### A comparison of change in volume per atom and distance to the site's neighbours across indium-doped crystals

Calculations with r2SCAN in the unnamed plane-wave code provide the change in volume per atom and distance to the site's neighbours of 9 indium-doped crystals, which are set out in the table below.

| crystal | crystal structure | defect | change in volume (%) | mean distance to neighbours (Å) |
|---|---|---|---|---|
| LiRh2Si2 | P4/mbm | In-doped, cell of 30 atoms | 2.5 | 2.7108 |
| Si3Sn | R-3m | In-doped, cell of 32 atoms | -0.2 | 2.5436 |
| CdO | P4_2/mnm | In-doped, cell of 32 atoms | 0.1 | 2.0814 |
| Si6GeC5 | Pmm2 | In-doped, cell of 48 atoms | 2.2 | 2.1872 |
| Cu2ZnSnSe4 | I-4 | In-doped, cell of 32 atoms | 4.1 | 2.6213 |
| Ba2IrO4 | I4/mmm | In-doped, cell of 35 atoms | 1.9 | 2.1430 |
| IrSn2 | fluorite | In-doped, cell of 24 atoms | 0.1 | 2.7946 |
| MoP | WC type | In-doped, cell of 36 atoms | 2.1 | 2.6013 |
| K2RuMoO6 | P4/mmm | In-doped, cell of 40 atoms | 3.9 | 2.1091 |

The largest change in volume per atom in the table is found for In-doped Cu2ZnSnSe4, namely 4.1 %, and the smallest for In-doped Si3Sn, namely -0.2 %. No clear relation between the distance to the site's neighbours and the change in volume per atom emerges from these results. In-doped Cu2ZnSnSe4 and In-doped MoP have nearly the same distance to the site's neighbours, 2.6213 Å and 2.6013 Å, yet their values of change in volume per atom differ clearly, at 4.1 % and 2.1 %.